Values of mean nearest-neighbour distance and band gap for crystals with the zinc-blende structure

Listed here are the mean nearest-neighbour distance and band gap of 8 crystals with the zinc-blende structure. Each value was computed with PBE+D4 in CP2K.

| crystal | mean nearest-neighbour distance (Å) | band gap (eV) |
|---|---|---|
| HgSe | 2.68 | 0.0 |
| GaP | 2.36 | 1.6 |
| MgTe | 2.80 | 2.2 |
| AlP | 2.36 | 1.6 |
| ZnS | 2.33 | 2.1 |
| CuSe | 2.36 | 0.0 |
| AlAs | 2.46 | 1.5 |
| CuCl | 2.33 | 0.5 |

In this table, the band gap does not clearly track the mean nearest-neighbour distance.

Band gaps from PBE+D4 are usually smaller than measured ones.